This table holds calculated band gaps for 7 crystals of space group Pbcn. The calculations used LDA and were run in FLEUR. The geometries come from a prior relaxation carried out with PBE. The mean atomic mass column is derived from the formulas, not from the calculations.

```
crystal	band gap (eV)	mean atomic mass (u)
MgF2	6.7	20.77
ZrO2	4.1	41.07
ZnF2	3.4	34.46
CdF2	2.7	50.14
SnO2	0.8	50.24
In2O3	0.6	55.53
Mn2N	0.0	41.29
```

Crystals with a larger band gap mostly have a lower mean atomic mass. SnO2 does not follow this: its band gap is larger than that of Mn2N (0.8 eV against 0.0 eV), yet its mean atomic mass is higher (50.24 u against 41.29 u). Averaged over the 3 crystals that contain fluorine, the band gap is 4.3 eV. For the rest it is 1.4 eV. In this set, MgF2 has the largest band gap and Mn2N the smallest band gap, with values of 6.7 eV and 0.0 eV.